**Computed density of states near the Fermi level and maximum atomic spin moment for point defects in crystals that contain iron**

Here we have 16 point defects in crystals that contain iron. For each one, the density of states near the Fermi level and maximum atomic spin moment were calculated with PBE in VASP.

| crystal | crystal structure | defect | DOS within 0.4 eV of the Fermi level (states/eV per atom) | max. spin moment of an atom (μB) |
|---|---|---|---|---|
| FeGe | P6/mmm | Ge vacancy (site 2 of 2), cell of 35 atoms | 0.778 | 1.57 |
| FeCoNi | P3m1 | Co-on-Fe antisite, cell of 27 atoms | 1.198 | 2.54 |
| Fe3Co4Ni5 | Pmmm | 10% Ga | 0.908 | 2.72 |
| MgFeO2 | R-3m | Fe-on-Mg antisite, cell of 28 atoms | 0.364 | 3.72 |
| FeCuIr4Se8 | F-43m | Se vacancy (next to 1 Cu and 3 Ir), cell of 27 atoms | 0.511 | 2.97 |
| Al3FeCo4 | Im-3m | Cr-doped, cell of 32 atoms | 0.536 | 2.69 |
| MnFe2Ge | R-3m | Mn vacancy, cell of 31 atoms | 0.861 | 2.61 |
| TaFe2 | P6_3/mmc | Mn-doped, cell of 36 atoms | 1.256 | 3.12 |
| Fe5Co2 | Fmmm | 12.5% Zn | 0.932 | 2.59 |
| Fe | bcc | Co-doped, cell of 32 atoms | 0.901 | 2.29 |
| Fe3Ni4 | R3m | 16.7% Mo | 1.214 | 2.60 |
| Fe7Ni | Im-3m | Au-doped, cell of 32 atoms | 0.922 | 2.59 |
| ScTaFe3Pt3 | P-4m2 | Fe-on-Pt antisite (next to 4 Fe, 4 Pt and 4 Sc), −1% biaxial strain in the (001) plane, cell of 32 atoms | 0.750 | 2.25 |
| HfFe2 | cubic Laves | Hf-on-Fe antisite, cell of 24 atoms | 0.849 | 1.85 |
| FeNiPt2 | P4/mmm | 25% Cu | 0.863 | 3.14 |
| FeNi3 | Cu3Au type | 25% Zn | 0.834 | 2.84 |

Mn-doped TaFe2 has the highest density of states near the Fermi level here, 1.256 states/eV per atom. The Fe-on-Mg antisite in MgFeO2 has the lowest, 0.364 states/eV per atom. Sorting by maximum atomic spin moment does not sort the density of states near the Fermi level. The two look unrelated in this set of crystals.